Films with (100) faces that contain fluorine: ionisation energy, minimum direct gap and electron affinity

The table below lists ionisation energy, minimum direct gap and electron affinity for 9 films with (100) faces that contain fluorine, all calculated with HSE06 in VASP. Relaxed structures served as input, obtained beforehand with PBEsol.

| crystal | crystal structure | film | ionisation energy (eV) | minimum direct gap (eV) | electron affinity (eV) |
|---|---|---|---|---|---|
| BaCdAsF(100) | P4/nmm | 6.6 Å | 3.92 | 1.42 | 2.692 |
| LaTeF(100) | P4/nmm | 10.6 Å | 4.63 | 2.03 | 2.599 |
| Sr2Zn2SbAsF2(100) | – | 8 Å, Sb at the surface | 3.59 | 1.28 | 2.463 |
| Sr2Zn2BiAsF2(100) | – | 8 Å, Bi at the surface | 3.07 | 0.73 | 2.365 |
| SrZnAsF(100) | – | 8 Å, As at the surface | 4.03 | 1.76 | 2.272 |
| Sr2Zn2AsPF2(100) | – | 8 Å, P at the surface | 3.99 | 1.83 | 2.161 |
| BaIF(100) | P4/nmm | 9.2 Å | 5.88 | 4.58 | 1.298 |
| CsHF2(100) | – | 9 Å, F at the surface | 9.05 | 8.11 | 0.946 |
| Cs2IF(100) | P4/mbm | 8.7 Å | 4.04 | 3.26 | 0.784 |

BaCdAsF(100) shows the largest electron affinity in the table (2.692 eV), while Cs2IF(100) shows the smallest (0.784 eV). Crystals with a larger minimum direct gap tend to have a smaller electron affinity. BaCdAsF(100) runs against this tendency: its minimum direct gap of 1.42 eV is larger than that of Sr2Zn2BiAsF2(100) (0.73 eV), yet its electron affinity, 2.692 eV, is larger than the 2.365 eV of Sr2Zn2BiAsF2(100). A further exception is LaTeF(100): its minimum direct gap of 2.03 eV is larger than the 1.76 eV of SrZnAsF(100), yet its electron affinity of 2.599 eV is larger than that of SrZnAsF(100) (2.272 eV).